Films with (11-20) faces compared by band gap, electron affinity and surface energy

The table below gathers 10 films with (11-20) faces and gives their band gap, electron affinity and surface energy, all calculated with LDA in Quantum ESPRESSO.

\begin{tabular}{lrrrrr}
\hline
crystal & crystal structure & film & band gap (eV) & electron affinity (eV) & surface energy (J/m²) \\
\hline
GaAgO2(11-20) & P3m1 & 6.2 Å & 0.863 & 5.50 & 0.35 \\
Al2Ga2InAs5(11-20) & R3m & 8.1 Å & 0.970 & 4.32 & 0.75 \\
ScInCu2O4(11-20) & P-3m1 & 4.8 Å & 0.493 & 4.10 & 1.23 \\
CdHgAsI(11-20) & R3m & 6.7 Å & 1.470 & 4.00 & 0.22 \\
SrAgAs(11-20) & P6\_3/mmc & 8.9 Å & 0.204 & 3.70 & 1.02 \\
HgCdTe2(11-20) & P3m1 & 4.5 Å & 1.855 & 3.64 & 0.25 \\
LiNbO3(11-20) & R3c & 5.1 Å & 3.558 & 3.38 & 1.22 \\
ScZnAlO4(11-20) & R3m & 6.4 Å & 3.217 & 3.16 & 1.40 \\
ScAlCu2O4(11-20) & P-3m1 & 6.0 Å & 1.806 & 2.84 & 1.18 \\
K2ICl(11-20) & R-3m & 11.4 Å & 3.608 & 1.92 & 0.28 \\
\hline
\end{tabular}

At one end of the range stands K2ICl(11-20), whose band gap of 3.608 eV is the largest here. At the other end is SrAgAs(11-20), with 0.204 eV. In most cases, the crystals with the larger band gap turn out to be the ones with the smaller electron affinity. The trend does not always hold. Al2Ga2InAs5(11-20) has a larger band gap than SrAgAs(11-20) (0.970 eV against 0.204 eV), yet its electron affinity is larger: 4.32 eV compared with 3.70 eV. A second exception involves LiNbO3(11-20) and ScAlCu2O4(11-20): LiNbO3(11-20) has the larger band gap, 3.558 eV against 1.806 eV, yet its electron affinity is larger, at 3.38 eV compared with 2.84 eV for ScAlCu2O4(11-20). The 3 crystals in the table that contain arsenic have a mean band gap of 0.881 eV, compared with 2.200 eV for the rest.